### Ionisation energy, electron affinity and surface energy across films with (001) faces

What we had here were 9 films with (001) faces, and for each of them we calculated the ionisation energy, electron affinity and surface energy with PBEsol, using VASP 6.6.1.

| crystal | crystal structure | film | ionisation energy (eV) | electron affinity (eV) | surface energy (J/m²) |
|---|---|---|---|---|---|
| YN(001) | rock salt | 4.9 Å | 2.953 | 2.435 | 1.087 |
| ScInN2(001) | I4_1/amd | 4.5 Å | 3.876 | 3.836 | 1.076 |
| MgZnO2(001) | I4_1/amd | 10.6 Å | 4.535 | 3.150 | 0.861 |
| Hg2P3Cl(001) | C2/c | 7.5 Å | 5.283 | 5.221 | 0.745 |
| Na4SnS4(001) | P-42_1c | 3.5 Å | 5.645 | 3.407 | 0.345 |
| ZrTiO4(001) | P2/c | 12.7 Å | 6.123 | 3.896 | 1.092 |
| Bi2O3(001) | P-42_1c | 5.5 Å | 6.453 | 4.040 | 0.544 |
| LuVO4(001) | I4_1/a | 8.2 Å | 7.412 | 4.865 | 0.772 |
| ZnSnO3(001) | C2/m | 17.6 Å | 7.738 | 6.395 | 0.690 |

ZnSnO3(001) stood out with the highest ionisation energy of the set, 7.738 eV, and YN(001) with the lowest ionisation energy, 2.953 eV. When we lined up ionisation energy against electron affinity, the crystals with a higher ionisation energy mostly had a larger electron affinity too, though not in every case. ZrTiO4(001) and Hg2P3Cl(001) were among the cases that broke the trend. With 6.123 eV, ZrTiO4(001) had an ionisation energy that was higher than the 5.283 eV of Hg2P3Cl(001), and still its electron affinity of 3.896 eV was smaller than the 5.221 eV of Hg2P3Cl(001).